### Table of minimum direct gaps for crystals that contain oxygen

This table reports calculated minimum direct gaps for 11 crystals that contain oxygen. The calculations were made with r2SCAN in VASP. All structures had first been relaxed using PBEsol. I obtained the mean atomic mass from the formula, not from the calculations.

```
crystal             minimum direct gap (eV)  mean atomic mass (u)
CrWO4 (P-42_1m)                         0.5                 49.97
ScAlSb2O6 (C2/m)                        2.1                 41.15
Hf2GePbO6 (P4/mmm)                      2.3                 73.28
HfSn3O8 (I-42m)                         2.6                 55.22
AgNbO3 (R-3)                            2.7                 49.75
ZrSiO4 (P-4m2)                          3.0                 30.55
Lu2NbVO8 (I-4)                          3.1                 51.81
ZnCdSi2O6 (R3)                          3.9                 33.00
NaLuHf2O6 (Pmm2)                        4.3                 65.09
Sr2ZrHfO6 (Pmm2)                        4.4                 54.09
LiSiBO4 (I-4)                           7.8                 15.69
```

The minimum direct gap is largest for LiSiBO4 and smallest for CrWO4, with values of 7.8 eV and 0.5 eV. In this table, the mean atomic mass and the minimum direct gap show no clear relation to each other. Averaged over the 3 crystals that contain silicon, the minimum direct gap is 4.9 eV. For the rest of the table, the mean is 2.8 eV.